The values in the following table, the bulk modulus and minimum optical phonon frequency of 13 crystals of space group Imm2, were obtained from PBEsol calculations in VASP 6.6.1.

\begin{tabular}{lrr}
\hline
crystal & bulk modulus (GPa) & min. optical phonon at Γ (cm⁻¹) \\
\hline
Cd2Hg3Te4Se & 43 & 18 \\
AlIn4Sb5 & 43 & 35 \\
MgHg2Te2S & 44 & 14 \\
Ga3In2Sb5 & 47 & 31 \\
Al2GaBi2P & 52 & 36 \\
In3SbP2 & 57 & 46 \\
CdHg2S3 & 61 & 26 \\
GaInBAs3 & 77 & 49 \\
Si9Ge & 91 & 99 \\
AlGa2As2N & 93 & 63 \\
Al2BP3 & 104 & 130 \\
Al2B3As2P3 & 116 & 75 \\
FeCoPt & 229 & 151 \\
\hline
\end{tabular}

Of the crystals in the table, FeCoPt has the highest minimum optical phonon frequency, at 151 cm⁻¹, while MgHg2Te2S has the lowest, at 14 cm⁻¹. Crystals with a higher minimum optical phonon frequency tend to have a higher bulk modulus as well.

Not every pair fits, however. Compared with CdHg2S3, AlIn4Sb5 has the higher minimum optical phonon frequency, 35 cm⁻¹ against 26 cm⁻¹, and still its bulk modulus of 43 GPa is lower than the 61 GPa of CdHg2S3. A mean minimum optical phonon frequency of 19 cm⁻¹ belongs to the 3 crystals that contain mercury, and one of 72 cm⁻¹ to all the others. It should be kept in mind that such calculations do not establish that all of these crystals can be prepared, since some of them exist only on paper.